## Calculated volume per atom and net spin moment per atom for a set of crystals with the half-Heusler structure

This table gives calculated values of the volume per atom and net spin moment per atom for 9 crystals with the half-Heusler structure. The calculations used LDA and were carried out in GPAW.

```
crystal,volume per atom (Å³),net moment per atom (μB)
MnPdSb,18.5,1.33
MnPtSb,18.7,1.33
MnNiSb,15.8,1.32
MnCoSb,15.1,1.00
AlCoNi,12.9,0.45
CoRuSi,13.1,0.40
VNiSi,12.9,0.26
CoMoSi,13.5,0.00
AlCoCu,13.2,0.00
```

The series MnNiSb 15.8 Å³, MnPdSb 18.5 Å³, MnPtSb 18.7 Å³, in which one element is exchanged for heavier members of its group, shows a volume per atom that increases at each step. The table shows a tendency for the net spin moment per atom to increase along with the volume per atom, such that crystals with a larger volume per atom mostly have a larger net spin moment per atom. CoMoSi and AlCoNi do not follow the tendency. The volume per atom is 13.5 Å³ for CoMoSi and 12.9 Å³ for AlCoNi, so larger for CoMoSi, while the net spin moment per atom of CoMoSi (0.00 μB) is smaller than that of AlCoNi (0.45 μB). A comparison of averages gives a mean volume per atom of 17.0 Å³ for the 4 crystals that contain antimony, against 13.1 Å³ for all other entries.